### Crystals that contain magnesium and their calculated density and minimum direct gap

The following values are calculated, not measured: density and minimum direct gap for 8 crystals that contain magnesium, obtained with vdW-DF-C09 in SIESTA 5.4.2.

| crystal | density (g/cm³) | minimum direct gap (eV) |
|---|---|---|
| MgS (NiAs type) | 2.630 | 3.6 |
| MgO (NiAs type) | 3.456 | 4.1 |
| Mg2SiO4 (spinel) | 3.497 | 4.8 |
| Mg2GeO4 (spinel) | 4.267 | 2.9 |
| Mg2ZnO3 (Pmmm) | 4.673 | 2.6 |
| Mg6ZnCdO8 (P2/m) | 4.673 | 2.7 |
| Mg2SnO4 (spinel) | 4.740 | 1.8 |
| Mg2HfTiO6 (Fm-3m) | 5.061 | 1.2 |

The largest minimum direct gap in the table belongs to Mg2SiO4 (4.8 eV), and the smallest to Mg2HfTiO6 (1.2 eV). As a rule, though not without exceptions, a higher density goes together with a smaller minimum direct gap in this table. This does not hold for Mg2SiO4 and MgS. Although the density of Mg2SiO4 is higher (3.497 g/cm³ compared with 2.630 g/cm³), its minimum direct gap is larger (4.8 eV compared with 3.6 eV).